Ran 9 crystals that contain arsenic in UPET with PET-OMAD-S. The table lists the resulting density, volume per atom and formation energy.

```
crystal               density (g/cm³)  volume per atom (Å³)  formation energy (eV/atom)
CdHgAs4 (P222_1)                  6.8                 25.06                        0.01
In4AsN3 (Pmm2)                    6.6                 18.02                        0.06
In5Sb2As3 (I-4m2)                 5.6                 30.71                       −0.13
Ga2SbAs (R3m)                     5.5                 25.58                       −0.19
Mg2Sn2As3 (R3m)                   5.3                 22.86                       −0.23
Al2Ga2In4Sb5As3 (Pm)              5.3                 29.23                       −0.13
In6AsP5 (R3)                      4.9                 25.86                       −0.20
Ga5As2P3 (R3m)                    4.7                 21.11                       −0.36
CsAsI4 (Cmmm)                     4.1                 48.41                       −0.70
```

For density, CdHgAs4 is at the top with 6.8 g/cm³ and CsAsI4 at the bottom with 4.1 g/cm³. Most crystals here follow one pattern. The higher the formation energy, the higher the density. A few break it. One case that does not fit: Al2Ga2In4Sb5As3 against Ga2SbAs. The formation energy of Al2Ga2In4Sb5As3 is higher (−0.13 eV/atom against −0.19 eV/atom). Its density is lower (5.3 g/cm³ against 5.5 g/cm³).